## Calculated surface energy and mean nearest-neighbour distance of films that contain nickel

This section records the surface energy and mean nearest-neighbour distance calculated for 14 films that contain nickel. All values came from PET-OMAD-S calculations carried out in UPET.

| crystal | crystal structure | film | surface energy (J/m²) | mean nearest-neighbour distance (Å) |
|---|---|---|---|---|
| FeNiSi2(001) | P2_1 | 13.4 Å | 2.9 | 2.2642 |
| FeNiB2(010) | Pmn2_1 | 5.2 Å | 2.7 | 1.9038 |
| NiB(001) | Cmcm | 7.4 Å | 2.7 | 1.9267 |
| Zr2Ni(101) | I4/mcm | 8.2 Å | 1.8 | 2.5844 |
| Ni3Sn(100) | Pmmn | 4.2 Å | 1.5 | 2.4732 |
| NiGe(001) | Pnma | 8.6 Å | 1.5 | 2.3329 |
| NiAg(10-10) | R-3m | 6.2 Å | 1.3 | 2.4911 |
| NiSi2(111) | fluorite | 6.3 Å | 1.2 | 2.3150 |
| NiSi(001) | P2_13 | 4.5 Å | 1.1 | 2.2783 |
| NiRuGe4(11-20) | R-3m | 8.1 Å | 1.1 | 2.4119 |
| Ni3Se4(001) | C2/m | 10.5 Å | 1.1 | 2.2905 |
| Ba2Ni5Ge4(100) | C2/m | 10.8 Å | 1.0 | 2.4807 |
| BaNiS2(100) | P4/nmm | 4.4 Å | 0.6 | 2.3847 |
| Rb2NiF6(110) | Fm-3m | 8.9 Å | 0.2 | 2.0334 |

Across these crystals, the mean nearest-neighbour distance varied without any evident pattern with respect to the surface energy. The largest mean nearest-neighbour distance in the table was that of Zr2Ni(101) (2.5844 Å), and the smallest was that of FeNiB2(010) (1.9038 Å).